This entry records maximum atomic spin moment and mean nearest-neighbour distance for 12 crystals that contain manganese. None of the values are measured: each comes from a PW91 calculation in SIESTA 5.4.2.

<table>
<tr><th>crystal</th><th>structure</th><th>max. spin moment of an atom (μB)</th><th>mean nearest-neighbour distance (Å)</th></tr>
<tr><td>CaMnBi2</td><td>P4/nmm</td><td>4.060</td><td>3.088</td></tr>
<tr><td>MnPd</td><td>R-3m</td><td>4.028</td><td>2.695</td></tr>
<tr><td>MnNiPdPt</td><td>Pmmm</td><td>3.856</td><td>2.685</td></tr>
<tr><td>MnFeRh2</td><td>P4/mmm</td><td>3.815</td><td>2.606</td></tr>
<tr><td>MnZn</td><td>CsCl type</td><td>3.014</td><td>2.588</td></tr>
<tr><td>Mn3Si</td><td>Cu3Au type</td><td>1.742</td><td>2.543</td></tr>
<tr><td>MnFeNi2</td><td>Pmmm</td><td>3.308</td><td>2.511</td></tr>
<tr><td>MnNiCl4</td><td>Cmmm</td><td>4.446</td><td>2.417</td></tr>
<tr><td>Sr2MnFeO6</td><td>P4/mmm</td><td>3.076</td><td>2.086</td></tr>
<tr><td>Li2MnCoO4</td><td>I-4m2</td><td>3.301</td><td>1.957</td></tr>
<tr><td>MnO2</td><td>rutile</td><td>2.739</td><td>1.892</td></tr>
<tr><td>LiMnPO4</td><td>I-4</td><td>4.558</td><td>1.704</td></tr>
</table>

The largest mean nearest-neighbour distance in the table belongs to CaMnBi2 (3.088 Å), and the smallest to LiMnPO4 (1.704 Å). Sorting by mean nearest-neighbour distance does not bring the maximum atomic spin moment into any recognisable order here. Mean nearest-neighbour distance hardly separates Mn3Si from MnFeNi2 (2.543 Å and 2.511 Å), whereas maximum atomic spin moment does so clearly (1.742 μB and 3.308 μB).